**Band gaps of crystals that contain oxygen**

This table holds calculated band gaps of 12 crystals that contain oxygen. Method: PBE+D3(BJ), program: CP2K. Before these calculations, each structure was relaxed with PBE. The mean atomic mass follows directly from the composition and was not calculated.

| crystal | structure | mean atomic mass (u) | band gap (eV) |
|---|---|---|---|
| SiGeO4 | P-42_1m | 27.45 | 2.50 |
| NaLiCu2O4 | P-1 | 27.63 | 0.53 |
| SeO3 | Pnma | 31.74 | 0.62 |
| MgZn5O6 | P31m | 37.27 | 1.07 |
| TeO3 | Pnma | 43.90 | 1.02 |
| SrSnO3 | P4/mbm | 50.87 | 1.33 |
| ZnIn4CdO8 | F-43m | 54.65 | 1.00 |
| CdO | rock salt | 64.20 | 0.00 |
| Na2La2Sb2O | Imm2 | 83.33 | 0.00 |
| K2La2Sb2O | Imm2 | 87.93 | 0.00 |
| Rb2La2Sb2O | Imm2 | 101.18 | 0.00 |
| Cs2La2Sb2O | Imm2 | 114.74 | 0.00 |

Among the 4 crystals that contain antimony, the mean band gap is 0.00 eV. Among the others it is 1.01 eV. Where the band gap is larger, the mean atomic mass is usually lower. Compare SrSnO3 and NaLiCu2O4: the band gap is larger for SrSnO3 (1.33 eV, against 0.53 eV), but the mean atomic mass is higher (50.87 u, against 27.63 u).